### Distance to the site's neighbours and change in volume per atom in a set of point defects in crystals that contain arsenic

Calculations with PBEsol, run in GPAW, provide the distance to the site's neighbours and change in volume per atom of the 9 point defects in crystals that contain arsenic listed below.

| crystal | crystal structure | defect | mean distance to neighbours (Å) | change in volume (%) |
|---|---|---|---|---|
| TaNb2MoAs8 | Cm | 12.5% Al | 2.81 | 0.2 |
| NbAs | I4_1md | 10% Mo | 2.58 | -0.9 |
| InAs | zinc blende | 25% Mn | 2.44 | -6.1 |
| Al3InAs4 | Cm | 8.33% Zn | 2.45 | -0.3 |
| CdSn2As2 | R-3m | 14.3% Mg | 2.84 | -0.1 |
| Al3Ga2Sb2As3 | R3m | Si-doped, cell of 30 atoms | 2.46 | 0.0 |
| Ga3SbAs2 | Imm2 | 6.67% Fe | 2.42 | -1.1 |
| Al2B3As5 | R3m | S-doped, cell of 30 atoms | 2.35 | 0.3 |
| AlIn2SbAs2 | P3m1 | 25% Cd | 2.65 | -1.2 |

At the upper end of the range of distances to the site's neighbours stands CdSn2As2 with 14.3% Mg with 2.84 Å, and at the lower end S-doped Al2B3As5 with 2.35 Å. The values of the change in volume per atom and the distance to the site's neighbours vary independently of each other in this table, as far as can be seen.